We consider here 8 crystals of space group R3m, whose band gaps were computed with LDA in ABINIT and are listed in the table that follows. The geometries used here are those obtained from an earlier relaxation with r2SCAN. The mean atomic mass is not a result of the calculations but follows directly from the chemical formula. With LDA, calculated band gaps tend to fall below the measured values.

```
crystal   band gap (eV)  mean atomic mass (u)
B2AsP              1.01                    32
GeTe               0.50                   100
ZrSiC2             0.94                    36
TiSiC2             1.22                    25
HfSiC2             1.20                    58
RbO3F              2.28                    30
K2BrClO6           4.24                    29
Li2HN              2.65                     7
```

At 4.24 eV, the band gap of K2BrClO6 is the largest in the table, whereas that of GeTe, at 0.50 eV, is the smallest. In most cases, the crystal with the larger band gap of a given pair is the one with the lower mean atomic mass.

The tendency does not hold for HfSiC2 and B2AsP. Although the band gap of HfSiC2 is larger (1.20 eV as against 1.01 eV), its mean atomic mass of 58 u is higher than the 32 u of B2AsP. Replacing one element by the one below it in the same group does not change the band gap in a consistent direction, as the series TiSiC2 1.22 eV, ZrSiC2 0.94 eV, HfSiC2 1.20 eV shows.